In this section I turn to 10 crystals of space group Pnma. Their volume per atom, maximum zone-centre phonon frequency without LO shift and density, as listed below, come from calculations with r2SCAN+D3(BJ) that I carried out in the unnamed plane-wave code.

```
crystal  volume per atom (Å³)  max. phonon at Γ, no LO shift (cm⁻¹)  density (g/cm³)
BiTeBr                 33.696                                153.86             6.84
BiSeBr                 29.964                                192.13             6.80
Sb2Se3                 27.713                                231.56             5.76
BiSBr                  27.491                                298.20             6.46
Sb2S3                  24.597                                345.45             4.59
ZrPtSi                 16.121                                390.89            10.79
BiBrO                  21.832                                496.14             7.73
HgO                    16.254                                592.27            11.06
H9C14I                 11.085                               3194.83             1.90
H4CSN2                 10.449                               3560.22             1.51
```

Of the crystals in the table, H4CSN2 has the highest maximum zone-centre phonon frequency without LO shift, 3560.22 cm⁻¹, and BiTeBr the lowest, 153.86 cm⁻¹. I find that maximum zone-centre phonon frequency without LO shift and volume per atom tend to move in opposite directions: where the maximum zone-centre phonon frequency without LO shift is higher, the volume per atom is usually smaller. I note an exception in BiBrO and ZrPtSi. Although BiBrO has a higher maximum zone-centre phonon frequency without LO shift (496.14 cm⁻¹) than ZrPtSi (390.89 cm⁻¹), its volume per atom of 21.832 Å³ is larger than the 16.121 Å³ found for ZrPtSi. Going down the group in the series BiSBr 298.20 cm⁻¹, BiSeBr 192.13 cm⁻¹, BiTeBr 153.86 cm⁻¹, I find that the maximum zone-centre phonon frequency without LO shift decreases at every step.